## Crystals that contain cadmium and their calculated density and volume per atom

For 9 crystals that contain cadmium, the density and volume per atom were calculated with PBE, using VASP, and the results are collected in the table. No calculation enters the mean atomic mass, which follows from the composition given by each formula.

| crystal | structure | density (g/cm³) | mean atomic mass (u) | volume per atom (Å³) |
|---|---|---|---|---|
| CdC6 | Pm-3m | 5.11 | 26 | 8.6 |
| Zn2CdH6 | Fm-3m | 5.29 | 28 | 8.7 |
| Mg2CdO3 | Cmmm | 4.61 | 35 | 12.6 |
| Be3Cd2O3 | P6/mmm | 3.41 | 37 | 18.2 |
| Cd4TeO3 | P4/mmm | 7.05 | 78 | 18.4 |
| CdSe4 | P2_1/c | 4.68 | 86 | 30.4 |
| CdBr3 | P4/mmm | 4.62 | 88 | 31.6 |
| CdSe | P2_1 | 4.61 | 96 | 34.4 |
| Cd3Te5 | P-43m | 5.20 | 122 | 39.0 |

Every crystal takes the same place in the order of volume per atom as in the order of mean atomic mass. Be3Cd2O3 and Cd4TeO3 sit almost level in volume per atom (18.2 Å³ and 18.4 Å³), while their mean atomic mass values, 37 u and 78 u, are well apart.